Data set of films that contain chlorine: electron affinity, mean nearest-neighbour distance and ionisation energy

This table lists the electron affinity, mean nearest-neighbour distance and ionisation energy of 7 films that contain chlorine. All values were calculated with PBE+D3(BJ) in SIESTA.

```
crystal         crystal structure                    film  electron affinity (eV)  mean nearest-neighbour distance (Å)  ionisation energy (eV)
KCl(110)                        –   8 Å, K at the surface                     0.7                                 3.25                    5.28
LiCl(001)               rock salt                   5.1 Å                     0.6                                 2.45                    7.09
Ag2BrCl(11-20)               R-3m                   3.9 Å                     4.2                                 2.63                    6.09
Rb2KCl3(110)                    –  8 Å, Rb at the surface                     0.3                                 3.31                    5.01
CsGeBr2Cl(010)                 Cm                   4.0 Å                     2.6                                 2.73                    5.73
K3BrCl2(001)                 Immm                  13.8 Å                     0.7                                 3.13                    5.26
RbLaCl4(11-20)               R-3m                   5.1 Å                     2.5                                 2.85                    6.74
```

The ionisation energy and the mean nearest-neighbour distance mostly move in opposite directions: a higher ionisation energy usually comes with a smaller mean nearest-neighbour distance. Compare KCl(110) with K3BrCl2(001). Although KCl(110) has the higher ionisation energy (5.28 eV, against 5.26 eV), its mean nearest-neighbour distance of 3.25 Å is larger than the 3.13 Å of K3BrCl2(001).